### Crystals of space group P-6m2: elastic constant C11 and lattice parameter a

This table contains 19 crystals of space group P-6m2. Their elastic constant C11 and lattice parameter a were not taken from experiment but calculated with rVV10 in the unnamed plane-wave code.

```
crystal,C11 (GPa),a (Å)
BN,865,2.516
NbMoS4,183,3.295
TiMo3S8,188,3.250
WMoTe2S2,152,3.386
Ti3WTe8,89,3.746
NbRuS4,154,3.359
InBPN,294,3.444
Al2PN,196,3.657
W3MoO8,491,2.856
W3MoSe8,172,3.353
NbWS4,193,3.292
NbSbSe4,94,3.628
WMoTe2Se2,143,3.468
NbFeTe2Se2,79,3.580
NbWSe4,151,3.427
WMo3Se8,165,3.355
TaNbS4,179,3.368
TaWS4,202,3.289
NbWTe4,103,3.665
```

At the upper end of the range of elastic constant C11 lies BN with 865 GPa. At the lower end lies NbFeTe2Se2 with 79 GPa. The lattice parameter a and the elastic constant C11 largely run in opposite directions: the higher the elastic constant C11, the smaller the lattice parameter a in most cases. An exception to this tendency is Al2PN: its elastic constant C11 is higher than that of NbRuS4 (196 GPa against 154 GPa), yet its lattice parameter a is larger (3.657 Å against 3.359 Å). For the series NbWS4 193 GPa, NbWSe4 151 GPa, NbWTe4 103 GPa, where only one element changes down its group, the elastic constant C11 is found to decrease monotonically.

It is not shown by calculations of this type that all of these crystals can be made. Some have so far only been described on paper.